Using SIESTA at the optB88-vdW level, we have calculated the density and mean nearest-neighbour distance of 8 crystals of three elements, and the table below sets them side by side.

```
crystal,structure,density (g/cm³),mean nearest-neighbour distance (Å)
AlCuAg,P3m1,7.14,2.64
PdPtGe2,Pmc2_1,10.82,2.53
LaScIr4,F-43m,14.46,2.83
Zr3PC,R3c,5.83,2.37
ScIn3O6,R3,6.19,2.13
MgSn3O4,P4mm,4.99,2.18
V4CN3,P3m1,4.86,1.90
Zr3HfO8,Pmmm,7.19,2.21
```

In the table, LaScIr4 has the highest density and V4CN3 the lowest, with values of 14.46 g/cm³ and 4.86 g/cm³ respectively. On the whole, crystals with a higher density also tend to have a larger mean nearest-neighbour distance, although the trend is not without exceptions. Looking closely, PdPtGe2 and AlCuAg do not fit the pattern. The density is 10.82 g/cm³ for PdPtGe2 and 7.14 g/cm³ for AlCuAg, while the mean nearest-neighbour distance is 2.53 Å for PdPtGe2 and 2.64 Å for AlCuAg, so the mean nearest-neighbour distance of PdPtGe2 is smaller.